Crystals of four elements: band gap and effective hole mass

The band gap and effective hole mass given here for 6 crystals of four elements were calculated, with LDA as the method and GPAW as the code. Not every crystal here is known to be makeable. Calculations of this kind cannot show that, and some of these crystals exist only on paper.

| crystal | band gap (eV) | hole mass (mₑ) |
|---|---|---|
| Mg8Te2Se3S3 (P3m1) | 1.324 | 0.5 |
| Mg2SiGeN4 (P2_1) | 3.673 | 1.6 |
| Ga3InSeS3 (P3m1) | 1.072 | 0.3 |
| MgCd2HgTe4 (Pm) | 0.498 | 0.1 |
| ZrHfPb2S6 (Pmc2_1) | 0.914 | 0.6 |
| YInAg2Te4 (P222_1) | 0.729 | 0.4 |

The band gap ranges from 0.498 eV for MgCd2HgTe4 to 3.673 eV for Mg2SiGeN4. As a rule, the effective hole mass tends to be larger where the band gap is larger. An example that does not fit is Mg8Te2Se3S3, whose band gap (1.324 eV) is larger than that of ZrHfPb2S6 (0.914 eV), although its effective hole mass (0.5 mₑ) is smaller than that of ZrHfPb2S6 (0.6 mₑ). Averaged over the 3 crystals that contain tellurium, the band gap is 0.850 eV. For the rest it is 1.886 eV.